# A table of point defects in crystals that contain oxygen and their maximum shift of a host atom, outward shift of the neighbours and gap between filled and empty levels

For a first look at point defects in crystals that contain oxygen, the table shows the maximum shift of a host atom, outward shift of the neighbours and gap between filled and empty levels of 15 of them, as calculated with LDA in VASP 6.6.1.

```
crystal    crystal structure                                                                              defect  max. shift of a host atom (Å)  mean outward shift of neighbours (Å)  gap between filled and empty levels (eV)
SiO2                   I-42d                                                         O vacancy, cell of 23 atoms                           0.69                                 −0.32                                       5.3
LaYO3                   P3m1                                                  La-on-Y antisite, cell of 30 atoms                           0.09                                  0.08                                       3.9
ZrHf3O8                 P2/m                                   Zr-on-Hf antisite (site 1 of 2), cell of 24 atoms                           0.02                                  0.02                                       3.8
Al2GaInO6                 Cm                                   In-on-Al antisite (site 2 of 2), cell of 30 atoms                           0.32                                  0.18                                       2.6
SiGeSn2O8               C2/m                                                 Ge-on-Sn antisite, cell of 36 atoms                           0.13                                 −0.11                                       1.5
GeSnO4                  Cmmm                                 O vacancy (next to 1 Ge and 2 Sn), cell of 23 atoms                           0.20                                 −0.10                                       1.5
In2Ge2O7               Fd-3m                                           O vacancy (4-fold site), cell of 43 atoms                           0.08                                 −0.08                                       1.5
MgSn2O4                 Imma                                                 Sn-on-Mg antisite, cell of 28 atoms                           0.39                                  0.29                                       0.9
SiGeN2O                   Cm                                 N vacancy (next to 2 Ge and 1 Si), cell of 29 atoms                           0.26                                 −0.11                                       0.1
GePbO4                Pmn2_1                                                 Ge-on-Pb antisite, cell of 24 atoms                           0.35                                 −0.19                                       0.1
Li2MnO3                 C2/m                                          Li vacancy (site 3 of 3), cell of 35 atoms                           0.10                                  0.04                                       0.0
Ru2Bi2O7               Fd-3m                                                 Bi-on-Ru antisite, cell of 44 atoms                           0.32                                  0.25                                       0.0
WO3                   P4/nmm  O vacancy (next to 2 W), −0.8% biaxial strain in the (001) plane, cell of 31 atoms                           0.21                                  0.12                                       0.0
ScAlO3                   R-3                                                        Al vacancy, cell of 39 atoms                           0.27                                  0.22                                       0.0
Sr3Ca2O5                C2/m                                          Sr vacancy (site 1 of 2), cell of 29 atoms                           0.24                                  0.20                                       0.0
```

The largest maximum shift of a host atom belongs to the O vacancy in SiO2 (0.69 Å), and the smallest to the Zr-on-Hf antisite in ZrHf3O8 (0.02 Å). If you compare the maximum shift of a host atom with the gap between filled and empty levels, no clear pattern shows up in this table. Averaged over the 3 crystals that contain silicon, the maximum shift of a host atom is 0.36 Å. Over all the others, it is 0.22 Å.